### Mean nearest-neighbour distance, formation energy and density across crystals that contain tin

Below you'll find mean nearest-neighbour distance, formation energy and density for 7 crystals that contain tin. These are calculated values (PET-OMat-S, run in UPET 0.3.1). The values for mean atomic mass follow from the formula alone and weren't calculated. Whether each of these crystals can actually be made isn't something these calculations reveal, and some of them exist only on paper.

| crystal | structure | mean atomic mass (u) | mean nearest-neighbour distance (Å) | formation energy (eV/atom) | density (g/cm³) |
|---|---|---|---|---|---|
| SnPb6Se7 | I4/mmm | 136.76 | 3.079 | -0.55 | 7.64 |
| ZnCdSn2PbSe5 | Cm | 101.73 | 2.750 | -0.46 | 6.36 |
| Ag12Sn3Sb | Fmm2 | 110.77 | 2.977 | -0.02 | 9.41 |
| Cu2SnTe3 | Imm2 | 104.77 | 2.631 | -0.15 | 5.92 |
| ZnSnAs2 | R3m | 83.48 | 2.545 | -0.15 | 5.26 |
| LiLaSnP2 | Pmmm | 65.30 | 2.710 | -0.76 | 5.09 |
| Li2BeSnS4 | I-4 | 33.73 | 2.246 | -0.97 | 2.80 |

The formation energy ranges from -0.97 eV/atom for Li2BeSnS4 up to -0.02 eV/atom for Ag12Sn3Sb. Going up in density, the formation energy mostly goes up as well: a higher density tends to come with a higher formation energy. SnPb6Se7 and ZnSnAs2 go against it. The density of SnPb6Se7 is higher than that of ZnSnAs2 (7.64 g/cm³ and 5.26 g/cm³), but the formation energy of SnPb6Se7 is lower: -0.55 eV/atom compared with -0.15 eV/atom.